Films that contain zinc and their calculated work function and mean nearest-neighbour distance

The table below lists the work function and mean nearest-neighbour distance of 9 films that contain zinc, all of which were calculated with PBE in SIESTA 5.4.2.

| crystal | crystal structure | film | work function (eV) | mean nearest-neighbour distance (Å) |
|---|---|---|---|---|
| Mg2Zn(110) | C2/c | 8.6 Å | 2.9 | 2.89 |
| ZnCd(11-20) | – | 9 Å, Cd at the surface | 3.5 | 2.72 |
| Zn3Cd2Ag(11-20) | – | 9 Å, Ag at the surface | 3.7 | 2.69 |
| ZnAu(10-10) | NiAs type | 10.5 Å | 3.8 | 2.62 |
| Zn3HgPt2(001) | – | 7 Å, Hg at the surface | 3.8 | 2.58 |
| V2ZnAl(110) | P4/mmm | 5.5 Å | 3.7 | 2.57 |
| Zn3CdPt2(001) | – | 7 Å, Cd at the surface | 3.8 | 2.56 |
| Zn3AlPt2(001) | – | 7 Å, Al at the surface | 4.2 | 2.52 |
| Zn2NiCu(110) | P4/mmm | 5.8 Å | 3.9 | 2.48 |

A general tendency emerges from the data, in that a smaller work function is usually found in crystals with a larger mean nearest-neighbour distance. An exception to the trend appears when ZnAu(10-10) is compared with V2ZnAl(110). The mean nearest-neighbour distance of ZnAu(10-10), 2.62 Å, is larger than that of V2ZnAl(110), 2.57 Å, and still its work function is larger, 3.8 eV against 3.7 eV.